Using HSE06@PBE within GPAW 26.7.0, we calculated the maximum atomic spin moment and gap between filled and empty levels of 7 fluorine vacancies in crystals that contain fluorine. The results are collected in the table. Prior to these calculations, all structures had been relaxed using PBE.

| crystal | crystal structure | defect | max. spin moment of an atom (μB) | gap between filled and empty levels (eV) |
|---|---|---|---|---|
| BaZnBO3F | P-6 | F vacancy, cell of 27 atoms | 0.10 | 1.161 |
| RbMgF3 | cubic perovskite | F vacancy, cell of 34 atoms | 0.04 | 1.523 |
| LuF3 | P-3c1 | F vacancy (next to 9 F and 3 Lu), cell of 23 atoms | 0.08 | 1.667 |
| Rb2SnF6 | P-3 | F vacancy, cell of 26 atoms | 0.26 | 1.767 |
| CsTlSnF6 | P3m1 | F vacancy (1-fold site), cell of 26 atoms | 0.27 | 1.858 |
| NaSb3F10 | P6_3 | F vacancy (site 2 of 4), cell of 27 atoms | 0.33 | 2.076 |
| KAuF4 | I4/mcm | F vacancy, cell of 23 atoms | 0.51 | 2.546 |

In general, the maximum atomic spin moment is larger where the gap between filled and empty levels is larger, although the relation is not strict. One departure from the trend concerns the F vacancy in RbMgF3 and the F vacancy in BaZnBO3F: the gap between filled and empty levels of the F vacancy in RbMgF3 is larger (1.523 eV versus 1.161 eV), yet its maximum atomic spin moment (0.04 μB) is smaller than that of the F vacancy in BaZnBO3F (0.10 μB). The largest maximum atomic spin moment in the table, 0.51 μB, belongs to the F vacancy in KAuF4, and the smallest, 0.04 μB, to the F vacancy in RbMgF3.